The table gives the gap between filled and empty levels, maximum shift of a host atom and defect formation energy calculated for 11 selenium vacancies. The calculations were performed with VASP at the PBE level.

```json
[
  {"crystal": "Ge3SnSe3S", "crystal structure": "R3m", "defect": "Se vacancy (site 2 of 3), cell of 31 atoms", "gap between filled and empty levels (eV)": 0.000, "max. shift of a host atom (Å)": 0.215, "defect formation energy (eV)": 2.2},
  {"crystal": "Be4CdSe4S", "crystal structure": "Imm2", "defect": "Se vacancy (3-fold site), cell of 29 atoms", "gap between filled and empty levels (eV)": 2.295, "max. shift of a host atom (Å)": 1.335, "defect formation energy (eV)": 3.2},
  {"crystal": "SnPb3TeSe2S", "crystal structure": "Pmmm", "defect": "Se vacancy, cell of 31 atoms", "gap between filled and empty levels (eV)": 0.000, "max. shift of a host atom (Å)": 0.355, "defect formation energy (eV)": 2.1},
  {"crystal": "ZnCdSeS", "crystal structure": "P3m1", "defect": "Se vacancy (next to 3 Cd and 1 Zn), cell of 31 atoms", "gap between filled and empty levels (eV)": 1.145, "max. shift of a host atom (Å)": 0.554, "defect formation energy (eV)": 2.0},
  {"crystal": "SnPbTeSe2", "crystal structure": "–", "defect": "Se vacancy (next to 3 Sn), sheet, cell of 34 atoms", "gap between filled and empty levels (eV)": 0.019, "max. shift of a host atom (Å)": 0.650, "defect formation energy (eV)": 0.6},
  {"crystal": "CdPbSeS", "crystal structure": "R3m", "defect": "Se vacancy, cell of 27 atoms", "gap between filled and empty levels (eV)": 0.515, "max. shift of a host atom (Å)": 0.359, "defect formation energy (eV)": 1.9},
  {"crystal": "Y2Se3", "crystal structure": "–", "defect": "Se vacancy (6-fold site), sheet, cell of 34 atoms", "gap between filled and empty levels (eV)": 0.803, "max. shift of a host atom (Å)": 0.064, "defect formation energy (eV)": 1.2},
  {"crystal": "Pb2TeSe", "crystal structure": "R-3m", "defect": "Se vacancy, cell of 31 atoms", "gap between filled and empty levels (eV)": 0.060, "max. shift of a host atom (Å)": 0.088, "defect formation energy (eV)": 2.3},
  {"crystal": "Sr2SeS", "crystal structure": "P4/nmm", "defect": "Se vacancy (site 2 of 2), cell of 31 atoms", "gap between filled and empty levels (eV)": 0.000, "max. shift of a host atom (Å)": 0.019, "defect formation energy (eV)": 4.5},
  {"crystal": "Cd4Se3S", "crystal structure": "P-43m", "defect": "Se vacancy, cell of 31 atoms", "gap between filled and empty levels (eV)": 1.044, "max. shift of a host atom (Å)": 0.746, "defect formation energy (eV)": 2.7},
  {"crystal": "LiPSe2", "crystal structure": "Cc", "defect": "Se vacancy (2-fold site), +2.4% biaxial strain in the (100) plane, cell of 31 atoms", "gap between filled and empty levels (eV)": 0.955, "max. shift of a host atom (Å)": 1.377, "defect formation energy (eV)": 1.0}
]
```

No consistent trend linking the defect formation energy to the maximum shift of a host atom can be identified from the values listed. For the 7 crystals that contain sulfur, the defect formation energy averages 2.7 eV, against 1.3 eV for all other entries. Among the crystals considered, the Se vacancy in Sr2SeS has the highest defect formation energy, at 4.5 eV, while the lowest defect formation energy, 0.6 eV, is obtained for the Se vacancy in SnPbTeSe2. Neutral defects are assumed throughout, and the pure elements serve as the reservoir with which atoms are exchanged.